Below are formation energy and net spin moment per atom of 6 crystals of space group Pmmm. We calculated them with GPAW at the PBE level. The mean atomic mass is not a calculated result. It follows from the formula.

```
crystal      mean atomic mass (u)  formation energy (eV/atom)  net moment per atom (μB)
Ti2NbVO8                       31                       −2.71                     0.144
Ti2NbVS8                       41                       −1.00                     0.099
Ti2NbVSe8                      73                       −0.79                     0.111
CoCu7                          63                        0.07                     0.189
Fe3W2MoGe2                     97                        0.15                     0.811
GaFe2Cu2Ag3                    79                        0.24                     0.628
```

On the whole, the formation energy is higher in crystals whose net spin moment per atom is larger. An example against the trend: Ti2NbVO8 has a net spin moment per atom of 0.144 μB, Ti2NbVS8 one of 0.099 μB. The formation energy of Ti2NbVO8 is −2.71 eV/atom, which is lower than −1.00 eV/atom for Ti2NbVS8.

The mean net spin moment per atom is 0.118 μB for the 3 crystals that contain niobium. It is 0.543 μB for all other entries. The series Ti2NbVO8 0.144 μB, Ti2NbVS8 0.099 μB, Ti2NbVSe8 0.111 μB changes one element down a group. The net spin moment per atom rises at some steps and falls at others. Fe3W2MoGe2 has the largest net spin moment per atom here (0.811 μB). Ti2NbVS8 has the smallest (0.099 μB).